# Crystals of space group P3m1 that contain nitrogen: lattice parameter a and birefringence

We worked through 10 crystals of space group P3m1 that contain nitrogen in Quantum ESPRESSO 7.5, computing the lattice parameter a and birefringence of each with PBEsol, and the results went into the table below.

```json
[
  {"crystal": "GaBN2", "a (Å)": 2.874, "birefringence, extraordinary less ordinary index": 0.0861},
  {"crystal": "Al5GaN6", "a (Å)": 3.125, "birefringence, extraordinary less ordinary index": 0.0468},
  {"crystal": "GaAl3N4", "a (Å)": 3.131, "birefringence, extraordinary less ordinary index": 0.0446},
  {"crystal": "Ga3AlN4", "a (Å)": 3.165, "birefringence, extraordinary less ordinary index": 0.0347},
  {"crystal": "Sc2AlGaN4", "a (Å)": 3.318, "birefringence, extraordinary less ordinary index": 0.0052},
  {"crystal": "ScAl3N4", "a (Å)": 3.200, "birefringence, extraordinary less ordinary index": -0.0043},
  {"crystal": "AlGa2N3", "a (Å)": 3.153, "birefringence, extraordinary less ordinary index": -0.0064},
  {"crystal": "YAl3N4", "a (Å)": 3.252, "birefringence, extraordinary less ordinary index": -0.1043},
  {"crystal": "YAl2N3", "a (Å)": 3.268, "birefringence, extraordinary less ordinary index": -0.1610},
  {"crystal": "ZrZnN2", "a (Å)": 3.261, "birefringence, extraordinary less ordinary index": -0.3117}
]
```

We saw lattice parameter a run against birefringence in the main, so that a higher birefringence usually went with a smaller lattice parameter a. Take Sc2AlGaN4 and YAl3N4. Sc2AlGaN4 had a higher birefringence (0.0052 vs. -0.1043) but a larger lattice parameter a (3.318 Å vs. 3.252 Å), which went against the trend.